### Calculated mean nearest-neighbour distance and surface energy of films with (10-10) faces

The following table contains calculated mean nearest-neighbour distance and surface energy for 9 films with (10-10) faces. The calculations were done with SevenNet-l3i5+D3(BJ) in SevenNet.

```
crystal         crystal structure    film  mean nearest-neighbour distance (Å)  surface energy (J/m²)
Si5PbC6(10-10)               P31m   9.6 Å                                 1.86                    2.9
Al5GaN6(10-10)               P31m  14.1 Å                                 1.87                    2.7
InN(10-10)               wurtzite   6.1 Å                                 2.09                    1.4
AlP(10-10)               wurtzite  10.0 Å                                 2.32                    1.0
ZnTe(10-10)                P6_3mc   5.0 Å                                 2.56                    0.6
Na2MgPb(10-10)           P6_3/mmc  13.4 Å                                 3.07                    0.6
InSb(10-10)              wurtzite  15.7 Å                                 2.83                    0.4
GaInS3(10-10)                 R32   5.5 Å                                 2.31                    0.3
CsCdBr3(10-10)           P6_3/mmc  13.2 Å                                 2.98                    0.1
```

The surface energy and the mean nearest-neighbour distance mostly move in opposite directions in this table: a higher surface energy usually goes with a smaller mean nearest-neighbour distance. The tendency does not hold for Na2MgPb(10-10) and GaInS3(10-10). The surface energy of Na2MgPb(10-10) is higher (0.6 J/m², against 0.3 J/m² for GaInS3(10-10)). Its mean nearest-neighbour distance is larger (3.07 Å, against 2.31 Å). In this set, the surface energy is highest for Si5PbC6(10-10) and lowest for CsCdBr3(10-10).